## Calculated net spin moments per atom for crystals that contain manganese

For 8 crystals that contain manganese, the net spin moments per atom were calculated at the PBE+U level in VASP. The results are tabulated below. The mean atomic mass was not a result of the calculations. It followed from the chemical formula.

```
crystal	mean atomic mass (u)	net moment per atom (μB)
CaMn2B2O7 (R32)	23.6	0.67
NaTi2Mn6O13 (R-3)	29.8	1.14
MnCuPO4 (Cmcm)	30.5	0.00
Mn3Co9O16 (P-4m2)	34.0	0.07
K2MnInF6 (Fm-3m)	36.2	0.44
CsKMn2F6 (P4/mmm)	39.6	0.00
Rb2Mn2O3 (I2_13)	47.0	0.00
NaMn2InTe4 (I-42m)	94.8	0.00
```

In most cases, the crystals with the larger net spin moment per atom showed the lower mean atomic mass. Against the tendency, K2MnInF6 shows a larger net spin moment per atom than MnCuPO4 (0.44 μB vs. 0.00 μB), while its mean atomic mass is higher (36.2 u vs. 30.5 u). It was not determined here whether each crystal could actually be produced. Some existed only as calculated structures.